Below are Young's modulus, volume per atom, formation energy and bulk modulus of 12 crystals of three elements. All values come from PBEsol calculations in VASP 6.6.1.

```
crystal   structure  Young's modulus (GPa)  volume per atom (Å³)  formation energy (eV/atom)  bulk modulus (GPa)
HfW5N6        P-6m2                  370.5                  10.3                       -0.37              367.92
TaVC2         P-3m1                  451.8                  10.4                       -0.24              301.40
ZrHf3N4        Cmmm                  410.6                  11.4                       -1.98              279.59
TiIrO4         Cmmm                  260.7                  10.6                       -1.96              261.11
NbSiBi       P4/nmm                  215.3                  19.1                       -0.29              126.39
SrCu2Si2     I4/mmm                  150.5                  16.9                       -0.40               94.53
CdPb2Se3      P-3m1                   63.1                  26.3                       -0.51               59.41
BaPb3Se4      Pm-3m                   63.7                  30.2                       -0.89               49.09
GeSn3Te4      Pm-3m                   83.4                  29.8                       -0.22               48.93
MgZn2Te3       P3m1                   48.2                  29.7                       -0.53               44.83
Li2CuI3       P-3m1                   36.4                  24.4                       -0.93               30.40
CsRb2I3       P-3m1                   19.1                  43.0                       -1.64               13.34
```

The bulk modulus is highest for HfW5N6, at 367.92 GPa, and lowest for CsRb2I3, at 13.34 GPa. The bulk modulus and the Young's modulus largely follow each other: a higher bulk modulus usually comes with a higher Young's modulus. The trend does not hold for CdPb2Se3 and GeSn3Te4. With 59.41 GPa against 48.93 GPa, the bulk modulus of CdPb2Se3 is higher, while its Young's modulus, 63.1 GPa against 83.4 GPa, is lower.